Gap between filled and empty levels and maximum atomic spin moment computed for a set of point defects in crystals that contain oxygen

Below are the calculated gap between filled and empty levels and maximum atomic spin moment of 10 point defects in crystals that contain oxygen. The calculations used LDA as implemented in SIESTA 5.4.2. The crystal structures used here had been relaxed beforehand with PBE.

| crystal | crystal structure | defect | gap between filled and empty levels (eV) | max. spin moment of an atom (μB) |
|---|---|---|---|---|
| MgZnSn2O6 | R3 | Sn vacancy (site 1 of 2), cell of 39 atoms | 0.000 | 0.54 |
| YAlO3 | R-3c | Cd-doped, cell of 40 atoms | 0.000 | 0.09 |
| SiGeO4 | P2_1 | Si vacancy, cell of 23 atoms | 0.759 | 0.90 |
| WSiO4 | I-4m2 | Al-doped, cell of 24 atoms | 0.161 | 0.70 |
| TaNb2BiO10 | Amm2 | Hf-doped, cell of 28 atoms | 0.027 | 0.20 |
| Na2TaNbO6 | C2 | 16.7% Hg | 0.084 | 0.41 |
| MgO | I4/mmm | P-doped, +0.8% biaxial strain in the (001) plane, cell of 54 atoms | 0.000 | 0.48 |
| ScTaSi2O8 | I-4m2 | Ta vacancy, cell of 47 atoms | 0.000 | 0.41 |
| K3Ta2NbO9 | P-3m1 | O vacancy (next to 2 Ta), cell of 29 atoms | 0.000 | 0.00 |
| YTaO4 | P2/c | 6.25% N | 0.296 | 0.64 |

There is a general tendency for a larger gap between filled and empty levels to go with a larger maximum atomic spin moment. The tendency does not hold for Hf-doped TaNb2BiO10 and the Sn vacancy in MgZnSn2O6. Although the gap between filled and empty levels of Hf-doped TaNb2BiO10 is larger (0.027 eV compared with 0.000 eV), its maximum atomic spin moment of 0.20 μB is smaller than the 0.54 μB of the Sn vacancy in MgZnSn2O6.